# Density, minimum direct gap and volume per atom of crystals of space group R-3

Calculated values of density, minimum direct gap and volume per atom for 11 crystals of space group R-3 are collected in the table. The calculations used optB88-vdW in SIESTA. Mean atomic masses are taken from the formula and are not results of the calculations.

| crystal | density (g/cm³) | minimum direct gap (eV) | mean atomic mass (u) | volume per atom (Å³) |
|---|---|---|---|---|
| Ba2TaBiO6 | 7.808 | 2.663 | 76.1 | 16.2 |
| NaBiO3 | 6.144 | 0.896 | 56.0 | 15.1 |
| LiBiO3 | 6.711 | 0.840 | 52.8 | 13.1 |
| SiSn3O8 | 6.649 | 0.697 | 42.7 | 10.7 |
| CdTiO3 | 5.699 | 3.047 | 41.7 | 12.1 |
| KNbO3 | 3.929 | 3.868 | 36.0 | 15.2 |
| NaNbO3 | 4.181 | 3.913 | 32.8 | 13.0 |
| TiZnO3 | 5.068 | 3.137 | 32.2 | 10.6 |
| MgGeO3 | 4.712 | 3.416 | 29.0 | 10.2 |
| Li2MoGeO6 | 4.684 | 2.377 | 27.8 | 9.9 |
| CaTiO3 | 3.674 | 3.671 | 27.2 | 12.3 |

The density is highest for Ba2TaBiO6 (7.808 g/cm³) and lowest for CaTiO3 (3.674 g/cm³). A tendency is clear: where the mean atomic mass is higher, the density is mostly higher too. Compare KNbO3 with MgGeO3: KNbO3 has the higher mean atomic mass, 36.0 u against 29.0 u, and still its density (3.929 g/cm³) is lower than that of MgGeO3 (4.712 g/cm³). In KNbO3 the atoms are heavier than in MgGeO3, yet KNbO3 is less dense. The larger volume per atom accounts for this: 15.2 Å³ for KNbO3 against 10.2 Å³ for MgGeO3, and density is mean atomic mass over volume per atom. A mean density of 6.888 g/cm³ belongs to the 3 crystals that contain bismuth. For the remaining crystals it is 4.824 g/cm³.